### Distance to the site's neighbours, change in volume per atom, substitution energy and density of states near the Fermi level of point defects in crystals that contain titanium

The table lists distance to the site's neighbours, change in volume per atom, substitution energy and density of states near the Fermi level for 9 point defects in crystals that contain titanium. All values were calculated with PBE in the unnamed code.

```
crystal     crystal structure                                                               defect  mean distance to neighbours (Å)  change in volume (%)  substitution energy (eV)  DOS within 0.4 eV of the Fermi level (states/eV per atom)
Ti                       Cmmm  Sc-doped, +3% biaxial strain in the (10-10) plane, cell of 36 atoms                            3.057                  0.47                      0.06                                                       1.21
TiAl2CoPt2               Amm2                                           Ta-doped, cell of 36 atoms                            2.788                  0.54                      0.95                                                       0.68
TiPt3Si4                   Pm                                           As-doped, cell of 32 atoms                            2.702                  0.93                      0.43                                                       0.51
HfTi4N5                  R-3m                                            W-doped, cell of 40 atoms                            2.214                 -0.87                      3.10                                                       0.41
TiSiGe                   F222                                           Al-doped, cell of 36 atoms                            2.739                  0.09                      0.03                                                       0.40
Ti2CoNiSi8               Cmmm                                           Sc-doped, cell of 24 atoms                            2.728                  1.99                      0.19                                                       0.38
Hf2TiNb3N6               P3m1                                            S-doped, cell of 48 atoms                            2.384                  2.05                      3.01                                                       0.33
Ti2CN                  P4/mmm                                           Nb-doped, cell of 32 atoms                            2.180                  0.81                      1.11                                                       0.32
HfTiSi4                  C2/m                                            Y-doped, cell of 36 atoms                            2.817                  1.69                      0.48                                                       0.26
```

- The highest substitution energy is found for W-doped HfTi4N5 (3.10 eV), the lowest for Al-doped TiSiGe (0.03 eV).
- A higher substitution energy mostly goes with a smaller distance to the site's neighbours here.
- Compare Ta-doped TiAl2CoPt2 (substitution energy 0.95 eV, distance to the site's neighbours 2.788 Å) with As-doped TiPt3Si4 (substitution energy 0.43 eV, distance to the site's neighbours 2.702 Å). Ta-doped TiAl2CoPt2 has the higher substitution energy, yet the larger distance to the site's neighbours.
- A mean substitution energy of 2.41 eV is found for the 3 crystals that contain nitrogen, against 0.36 eV for the rest.

The defects carry no charge. Atoms are exchanged with the pure elements in the energies given.